### Crystals of three elements: minimum direct gap and effective hole mass

The table lists the minimum direct gap and effective hole mass of 11 crystals of three elements, calculated with mTASK in VASP 6.6.1. Before these calculations, the structures had been relaxed with another method, r2SCAN.

\begin{tabular}{lrrr}
\hline
crystal & structure & minimum direct gap (eV) & hole mass (mₑ) \\
\hline
Ba5SeS4 & C2/m & 4.3 & 0.93 \\
CdSnP2 & P-4m2 & 1.0 & 0.20 \\
Ca5SeS4 & C2/m & 4.5 & 0.65 \\
ZnMoN2 & P6\_3/mmc & 1.9 & 0.76 \\
IrSnSe & P2\_1/c & 1.1 & 0.33 \\
VGa3O7 & R3m & 4.3 & 2.04 \\
Al2CO & I-42d & 3.4 & 1.27 \\
Al2TeC & I-42d & 1.6 & 0.44 \\
NaTaO2 & P6\_3/mmc & 2.4 & 0.69 \\
HfRhBi & half-Heusler & 0.6 & 0.18 \\
MgZnSe2 & R3m & 3.5 & 0.50 \\
\hline
\end{tabular}

In most cases, a crystal with a larger effective hole mass also has a larger minimum direct gap. Compare Al2CO with Ca5SeS4. The effective hole mass of Al2CO is larger (1.27 mₑ against 0.65 mₑ), while its minimum direct gap is smaller (3.4 eV against 4.5 eV). A mean effective hole mass of 1.33 mₑ is found for the 3 crystals that contain oxygen, and one of 0.50 mₑ for the others.